**Table of change in volume per atom, substitution energy and distance to the site's neighbours for indium-doped crystals**

This table gives calculated values of the change in volume per atom, substitution energy and distance to the site's neighbours for 13 indium-doped crystals. All values come from PET-MAD-S 1.6 calculations run in UPET.

<table>
<tr><th>crystal</th><th>crystal structure</th><th>defect</th><th>change in volume (%)</th><th>substitution energy (eV)</th><th>mean distance to neighbours (Å)</th></tr>
<tr><td>AgAu3</td><td>I4/mmm</td><td>In-doped, cell of 32 atoms</td><td>0.6</td><td>-0.459</td><td>2.94</td></tr>
<tr><td>GaAlP2</td><td>Cm</td><td>In-doped, cell of 32 atoms</td><td>1.6</td><td>0.449</td><td>2.51</td></tr>
<tr><td>CuSe2</td><td>Pnnm</td><td>In-doped, cell of 24 atoms</td><td>3.9</td><td>-0.740</td><td>2.75</td></tr>
<tr><td>SiGeO4</td><td>Cmmm</td><td>In-doped, +1.6% biaxial strain in the (001) plane, cell of 24 atoms</td><td>2.8</td><td>2.999</td><td>2.06</td></tr>
<tr><td>Al2Cu</td><td>P2/m</td><td>In-doped, cell of 36 atoms</td><td>1.8</td><td>0.964</td><td>2.78</td></tr>
<tr><td>SiGe7</td><td>P3m1</td><td>In-doped, cell of 32 atoms</td><td>2.0</td><td>0.366</td><td>2.56</td></tr>
<tr><td>AlRu</td><td>CsCl type</td><td>In-doped, cell of 32 atoms</td><td>2.0</td><td>1.028</td><td>2.75</td></tr>
<tr><td>Hf6NiSb2</td><td>P-62m</td><td>In-doped, cell of 27 atoms</td><td>0.1</td><td>1.223</td><td>2.99</td></tr>
<tr><td>Zr3Au</td><td>Pm-3n</td><td>In-doped, cell of 32 atoms</td><td>0.9</td><td>0.394</td><td>3.12</td></tr>
<tr><td>AlN</td><td>rock salt</td><td>In-doped, cell of 32 atoms</td><td>3.9</td><td>4.630</td><td>2.16</td></tr>
<tr><td>Ba3SrSi8</td><td>C2/m</td><td>In-doped, cell of 36 atoms</td><td>1.7</td><td>-0.087</td><td>2.60</td></tr>
<tr><td>TiN</td><td>rock salt</td><td>In-doped, cell of 32 atoms</td><td>2.1</td><td>5.550</td><td>2.20</td></tr>
<tr><td>Cd</td><td>hcp</td><td>In-doped, cell of 36 atoms</td><td>0.3</td><td>0.167</td><td>3.20</td></tr>
</table>

If you compare the distance to the site's neighbours and the change in volume per atom column, you will see that a larger distance to the site's neighbours mostly goes with a smaller change in volume per atom. One exception is In-doped CuSe2, whose distance to the site's neighbours of 2.75 Å is larger than the 2.51 Å of In-doped GaAlP2, whilst its change in volume per atom, 3.9 %, is larger than 1.6 %.